Calculated mean nearest-neighbour distance, elastic constant C44 and Debye temperature for crystals that contain lithium

I calculated the mean nearest-neighbour distance, elastic constant C44 and Debye temperature of 11 crystals that contain lithium with PET-OMAD-S in UPET, and the results are in the table below. The mean atomic mass needs no calculation of this kind, since it follows from the formula of each crystal.

| crystal | mean atomic mass (u) | mean nearest-neighbour distance (Å) | C44 (GPa) | elastic Debye temperature (K) |
|---|---|---|---|---|
| Li6InAuS4 (R-3) | 40 | 2.38 | 4 | 158.1 |
| LiCdSn (P6_3/mmc) | 79 | 2.93 | 9 | 184.7 |
| Li2TaVSe6 (R3) | 72 | 2.42 | 11 | 202.7 |
| Li3MgCd4 (P-4m2) | 62 | 2.86 | 45 | 244.1 |
| Li3As (Cu3Au type) | 24 | 2.75 | 16 | 289.9 |
| RbLiH2 (P4/mmm) | 24 | 2.66 | 10 | 298.7 |
| LiCdN (half-Heusler) | 44 | 2.30 | 15 | 326.6 |
| LiBe2Ge2 (P4/nmm) | 34 | 2.38 | 33 | 427.8 |
| Li7TaO6 (R3) | 23 | 1.92 | 78 | 610.5 |
| LiZnN (half-Heusler) | 29 | 2.10 | 76 | 664.4 |
| LiNbO2 (P6_3/mmc) | 33 | 2.11 | 63 | 666.8 |

As a rule, a higher elastic constant C44 goes with a higher Debye temperature in this table, with some exceptions. Li3MgCd4 and LiCdN go against this. The elastic constant C44 of Li3MgCd4 is higher (45 GPa against 15 GPa), but its Debye temperature is lower than that of LiCdN (244.1 K against 326.6 K). Li7TaO6 and LiNbO2 go against the tendency as well: Li7TaO6 has the higher elastic constant C44 (78 GPa against 63 GPa), yet its Debye temperature of 610.5 K is lower than the 666.8 K of LiNbO2. The lowest elastic constant C44 belongs to Li6InAuS4, at 4 GPa. The highest belongs to Li7TaO6, at 78 GPa.